Using the unnamed code with r2SCAN+D3(BJ), the density, band gap and volume per atom were calculated for 17 crystals of three elements, and the results are collected below. Mean atomic mass is included as a quantity fixed by the formula, independent of the calculations.

```json
[
  {"crystal": "H12C11S", "structure": "P-1", "density (g/cm³)": 1.341, "band gap (eV)": 2.8, "mean atomic mass (u)": 7, "volume per atom (Å³)": 9.095},
  {"crystal": "H8C13O", "structure": "P2/c", "density (g/cm³)": 1.461, "band gap (eV)": 2.7, "mean atomic mass (u)": 8, "volume per atom (Å³)": 9.311},
  {"crystal": "H4NF", "structure": "P6_3mc", "density (g/cm³)": 1.021, "band gap (eV)": 6.6, "mean atomic mass (u)": 6, "volume per atom (Å³)": 10.036},
  {"crystal": "VMoO5", "structure": "P4/n", "density (g/cm³)": 4.192, "band gap (eV)": 0.7, "mean atomic mass (u)": 32, "volume per atom (Å³)": 12.838},
  {"crystal": "ZnGe2H6", "structure": "P2_1/c", "density (g/cm³)": 3.020, "band gap (eV)": 2.8, "mean atomic mass (u)": 24, "volume per atom (Å³)": 13.240},
  {"crystal": "ZrSO", "structure": "P4/nmm", "density (g/cm³)": 5.662, "band gap (eV)": 1.1, "mean atomic mass (u)": 46, "volume per atom (Å³)": 13.616},
  {"crystal": "Si5Ge2C5", "structure": "Cm", "density (g/cm³)": 3.151, "band gap (eV)": 0.0, "mean atomic mass (u)": 29, "volume per atom (Å³)": 15.181},
  {"crystal": "Ba2SnO4", "structure": "I4/mmm", "density (g/cm³)": 6.664, "band gap (eV)": 3.5, "mean atomic mass (u)": 65, "volume per atom (Å³)": 16.281},
  {"crystal": "VGeS4", "structure": "I4_1md", "density (g/cm³)": 3.736, "band gap (eV)": 0.0, "mean atomic mass (u)": 42, "volume per atom (Å³)": 18.653},
  {"crystal": "ReTeS", "structure": "R3m", "density (g/cm³)": 9.293, "band gap (eV)": 0.0, "mean atomic mass (u)": 115, "volume per atom (Å³)": 20.600},
  {"crystal": "GeSeS", "structure": "P3m1", "density (g/cm³)": 4.777, "band gap (eV)": 0.4, "mean atomic mass (u)": 61, "volume per atom (Å³)": 21.282},
  {"crystal": "PtTeSe", "structure": "P3m1", "density (g/cm³)": 9.907, "band gap (eV)": 0.0, "mean atomic mass (u)": 134, "volume per atom (Å³)": 22.441},
  {"crystal": "ZrHfS4", "structure": "P2/m", "density (g/cm³)": 4.885, "band gap (eV)": 1.2, "mean atomic mass (u)": 66, "volume per atom (Å³)": 22.544},
  {"crystal": "As3PSe6", "structure": "Pm", "density (g/cm³)": 5.135, "band gap (eV)": 0.3, "mean atomic mass (u)": 73, "volume per atom (Å³)": 23.592},
  {"crystal": "ZnSnAs2", "structure": "I-42d", "density (g/cm³)": 5.571, "band gap (eV)": 0.4, "mean atomic mass (u)": 83, "volume per atom (Å³)": 24.883},
  {"crystal": "Zr3Se5S", "structure": "R3", "density (g/cm³)": 5.147, "band gap (eV)": 0.7, "mean atomic mass (u)": 78, "volume per atom (Å³)": 25.111},
  {"crystal": "In2SbAs", "structure": "P3m1", "density (g/cm³)": 5.649, "band gap (eV)": 0.0, "mean atomic mass (u)": 107, "volume per atom (Å³)": 31.331}
]
```

The table shows a tendency for volume per atom and mean atomic mass to increase together: where the volume per atom is larger, the mean atomic mass is mostly higher. The tendency does not hold for As3PSe6 and ReTeS. Although As3PSe6 has a larger volume per atom (23.592 Å³, against 20.600 Å³ for ReTeS), its mean atomic mass of 73 u is lower than the 115 u of ReTeS.